Table of density, band gap and lattice parameter b for crystals of space group I2_12_12_1

The table lists 8 crystals of space group I2_12_12_1. For each one it gives the density, band gap and lattice parameter b. All values were calculated with LDA in SIESTA.

| crystal | density (g/cm³) | band gap (eV) | b (Å) |
|---|---|---|---|
| CdSiAsP | 4.7 | 1.182 | 5.740 |
| MgSiAsP | 3.0 | 1.163 | 5.845 |
| InAgPBr | 5.2 | 0.445 | 6.228 |
| ZnSnAsP | 5.1 | 0.349 | 5.730 |
| CdSiSbAs | 5.3 | 0.157 | 6.112 |
| ZnPbSbAs | 6.8 | 0.000 | 6.075 |
| CdSnAsP | 5.4 | 0.000 | 5.985 |
| ZnPbAsP | 6.4 | 0.000 | 5.812 |

The density spans from 3.0 g/cm³ for MgSiAsP to 6.8 g/cm³ for ZnPbSbAs. As a rule, a larger band gap comes with a lower density. There may be exceptions. Compare CdSiAsP (band gap 1.182 eV, density 4.7 g/cm³) with MgSiAsP (band gap 1.163 eV, density 3.0 g/cm³). CdSiAsP has the larger band gap, yet the higher density. Of the crystals listed, 3 contain silicon. Their density averages 4.3 g/cm³, against 5.8 g/cm³ for the others. Similar band gap does not mean similar density. CdSiAsP has 1.182 eV and MgSiAsP has 1.163 eV. But the density is 4.7 g/cm³ for CdSiAsP and 3.0 g/cm³ for MgSiAsP.

Measured volumes are usually slightly larger than those from LDA. This makes the calculated densities slightly too high. Whether all of these crystals can be made is not clear from these calculations. Some of them exist only on paper.